# Computed defect formation energy and maximum gap near the Fermi level in a set of point defects in crystals that contain zirconium

The table below lists defect formation energy and maximum gap near the Fermi level for 9 point defects in crystals that contain zirconium, calculated with r2SCAN+D3(BJ)-ATM in the unnamed code.

<table>
<tr><th>crystal</th><th>crystal structure</th><th>defect</th><th>defect formation energy (eV)</th><th>max. gap near the Fermi level (eV)</th></tr>
<tr><td>Zr2TiSe4S2</td><td>P3m1</td><td>F interstitial, cell of 37 atoms</td><td>-1.90</td><td>0.393</td></tr>
<tr><td>ScZrAgSe4</td><td>Imma</td><td>Zr vacancy, cell of 27 atoms</td><td>7.72</td><td>0.448</td></tr>
<tr><td>Zr2Sn2SeS7</td><td>Cm</td><td>S vacancy (site 3 of 5), cell of 23 atoms</td><td>1.77</td><td>0.571</td></tr>
<tr><td>ZrPCl</td><td>P3m1</td><td>Cl vacancy, +2.4% biaxial strain in the (0001) plane, cell of 26 atoms</td><td>4.19</td><td>1.332</td></tr>
<tr><td>Zr2HfTiSi4O16</td><td>C2</td><td>Si vacancy (site 1 of 3), cell of 23 atoms</td><td>13.85</td><td>1.633</td></tr>
<tr><td>Zr2HfTiO8</td><td>I-4</td><td>Hf vacancy, cell of 47 atoms</td><td>17.41</td><td>2.369</td></tr>
<tr><td>Ba2ZrTiO6</td><td>P4mm</td><td>Ti vacancy, cell of 39 atoms</td><td>16.95</td><td>2.507</td></tr>
<tr><td>ZrO2</td><td>P2_1/c</td><td>Zr interstitial, cell of 25 atoms</td><td>15.67</td><td>2.707</td></tr>
<tr><td>ZrHf2TiO8</td><td>P-42m</td><td>Zr vacancy, cell of 47 atoms</td><td>17.97</td><td>3.191</td></tr>
</table>

Of all entries, the Zr vacancy in ZrHf2TiO8 has the highest defect formation energy (17.97 eV) and the F interstitial in Zr2TiSe4S2 the lowest (-1.90 eV). A higher defect formation energy mostly goes together with a larger maximum gap near the Fermi level in this table. An exception is found in the Hf vacancy in Zr2HfTiO8 and the Zr interstitial in ZrO2: the defect formation energy of the Hf vacancy in Zr2HfTiO8 is higher (17.41 eV against 15.67 eV), but its maximum gap near the Fermi level of 2.369 eV is smaller than the 2.707 eV of the Zr interstitial in ZrO2. Of the crystals listed, 5 contain oxygen. Their mean defect formation energy is 16.37 eV, while that of the others is 2.95 eV. The defects are neutral, and their energies refer to atoms exchanged with the pure elements.